For 7 crystals of space group I4/mcm that contain oxygen we calculated the lattice parameter c and volume per atom with SevenNet-0+D3(BJ), using SevenNet, and the results are collected in the table below. The mean atomic mass listed in the table is taken from the formula rather than from the calculations.

| crystal | mean atomic mass (u) | c (Å) | volume per atom (Å³) |
|---|---|---|---|
| ScAlO3 | 23.99 | 7.20 | 9.533 |
| LuAlO3 | 49.99 | 7.35 | 9.782 |
| YAlO3 | 32.78 | 7.46 | 10.126 |
| AlBiO3 | 56.79 | 7.62 | 10.716 |
| LaAlO3 | 42.78 | 7.62 | 10.882 |
| SrSnO3 | 50.87 | 8.31 | 13.490 |
| SrHfO3 | 62.82 | 8.30 | 13.680 |

SrHfO3 stands out with the largest volume per atom, 13.680 Å³, whereas the smallest value, 9.533 Å³, is found for ScAlO3. As a rule, though not in every case, the crystals with a larger lattice parameter c are also those with a larger volume per atom. A counterexample is SrSnO3, whose lattice parameter c (8.31 Å) is larger than that of SrHfO3 (8.30 Å) but whose volume per atom (13.490 Å³) is smaller than the value for SrHfO3 (13.680 Å³).